For 10 crystals that contain silver we calculated the net spin moment per atom and formation energy with PBE, using VASP, and the results are collected in the table below. Unlike the other columns, the mean atomic mass comes straight from the chemical formula and was not calculated.

```json
[
  {"crystal": "Mg2CrAg5C2 (P4/mbm)", "mean atomic mass (u)": 66, "net moment per atom (μB)": 0.00, "formation energy (eV/atom)": 0.77},
  {"crystal": "Ni3Ag (Fm-3m)", "mean atomic mass (u)": 71, "net moment per atom (μB)": 0.37, "formation energy (eV/atom)": 0.28},
  {"crystal": "CoAg3 (R-3m)", "mean atomic mass (u)": 96, "net moment per atom (μB)": 0.43, "formation energy (eV/atom)": 0.25},
  {"crystal": "Cr5Ga3Ag (P6_3/mcm)", "mean atomic mass (u)": 64, "net moment per atom (μB)": 0.64, "formation energy (eV/atom)": 0.21},
  {"crystal": "CoAgAu2 (I4/mmm)", "mean atomic mass (u)": 140, "net moment per atom (μB)": 0.00, "formation energy (eV/atom)": 0.21},
  {"crystal": "CrAgSi (Pnma)", "mean atomic mass (u)": 63, "net moment per atom (μB)": 0.99, "formation energy (eV/atom)": 0.19},
  {"crystal": "V2Al3Ag9 (P-3m1)", "mean atomic mass (u)": 82, "net moment per atom (μB)": 0.47, "formation energy (eV/atom)": 0.18},
  {"crystal": "Cr2Al3Ag10 (Immm)", "mean atomic mass (u)": 84, "net moment per atom (μB)": 0.00, "formation energy (eV/atom)": 0.08},
  {"crystal": "CrAgSe2 (R-3m)", "mean atomic mass (u)": 79, "net moment per atom (μB)": 0.75, "formation energy (eV/atom)": -0.30},
  {"crystal": "Fe6AgP4 (P-6m2)", "mean atomic mass (u)": 52, "net moment per atom (μB)": 0.00, "formation energy (eV/atom)": -0.39}
]
```

Across this set, knowing the mean atomic mass of a crystal says little about its net spin moment per atom.